The following table gives calculated values of substitution energy and change in volume per atom for 8 point defects in crystals that contain zinc. All calculations used MACE-MPA-0 and were run in MACE.

| crystal | crystal structure | defect | substitution energy (eV) | change in volume (%) |
|---|---|---|---|---|
| Zn3Se2S | P3m1 | Br-doped, cell of 24 atoms | 0.4 | 0.4 |
| ZnSnO3 | R-3 | Bi-doped, cell of 40 atoms | 2.3 | 1.8 |
| Hf2ZnCuSi4 | P-4m2 | Al-doped, cell of 32 atoms | -0.2 | 0.1 |
| ZnSnP2 | I-42d | S-doped, cell of 32 atoms | -0.6 | -0.1 |
| MgZnSn2O6 | R3 | Al-doped, cell of 40 atoms | -2.2 | -1.6 |
| ZnGeAs2 | I-42d | S-doped, cell of 32 atoms | -0.3 | -0.3 |
| Zn3N2 | Ia-3 | Cu-doped, cell of 40 atoms | 0.7 | 0.2 |
| Zn3Al2S6 | R3 | As-doped, cell of 33 atoms | 2.1 | 1.2 |

A larger change in volume per atom mostly goes with a higher substitution energy in this table. An exception: Br-doped Zn3Se2S has a larger change in volume per atom than Cu-doped Zn3N2 (0.4 % and 0.2 %), but the substitution energy of Br-doped Zn3Se2S, 0.4 eV, is lower than that of Cu-doped Zn3N2, 0.7 eV. At one end of the change in volume per atom range stands Bi-doped ZnSnO3 with 1.8 %. At the other end stands Al-doped MgZnSn2O6 with -1.6 %.

The defect energies are for neutral defects, with atoms exchanged with the pure elements.